## Arsenic-doped crystals: density of states near the Fermi level and substitution energy

For 16 arsenic-doped crystals, we calculated the density of states near the Fermi level and substitution energy with PBEsol, using VASP. The results are collected in the table that follows.

```
crystal   crystal structure                                                              defect  DOS within 0.4 eV of the Fermi level (states/eV per atom)  substitution energy (eV)
Pd6Si2Ge              P-62m                                          As-doped, cell of 27 atoms                                                      0.198                      0.77
Si4Ge3Sn               P3m1                                          As-doped, cell of 32 atoms                                                      0.154                      0.02
Pt2Si                I4/mmm                                          As-doped, cell of 24 atoms                                                      0.267                      2.03
PdS               NiAs type  As-doped, +2% biaxial strain in the (0001) plane, cell of 36 atoms                                                      0.573                     -0.17
PtTe2             CdI2 type                                          As-doped, cell of 27 atoms                                                      0.345                      0.24
UOs2Si2              I4/mmm                                          As-doped, cell of 40 atoms                                                      1.204                      0.81
Si3C                     Pm                                          As-doped, cell of 24 atoms                                                      0.175                      1.31
MoP                 WC type                                          As-doped, cell of 36 atoms                                                      0.390                      1.06
Si6GeC                   Pm                                          As-doped, cell of 32 atoms                                                      0.151                      0.41
SiGe3Sn2               P3m1                                          As-doped, cell of 24 atoms                                                      0.157                      0.16
PdPtSi2              P2_1/m   As-doped, −3% biaxial strain in the (010) plane, cell of 32 atoms                                                      0.249                      1.03
Hf3Ge2               P4/mbm                                          As-doped, cell of 30 atoms                                                      0.608                     -0.50
CoSi2              fluorite                                          As-doped, cell of 24 atoms                                                      0.316                      0.80
NbW2CN2               P-6m2                                          As-doped, cell of 24 atoms                                                      0.276                      4.68
Ni3IrSi4                 Pm                                          As-doped, cell of 32 atoms                                                      0.302                      0.77
TiSn2Se6                  –                                   As-doped, sheet, cell of 27 atoms                                                      0.299                      1.40
```

The density of states near the Fermi level ranges from 0.151 states/eV per atom for As-doped Si6GeC up to 1.204 states/eV per atom for As-doped UOs2Si2. Knowing the density of states near the Fermi level of a crystal here tells us little about its substitution energy.

All defects are treated as neutral, with energies given for atoms exchanged with the pure elements.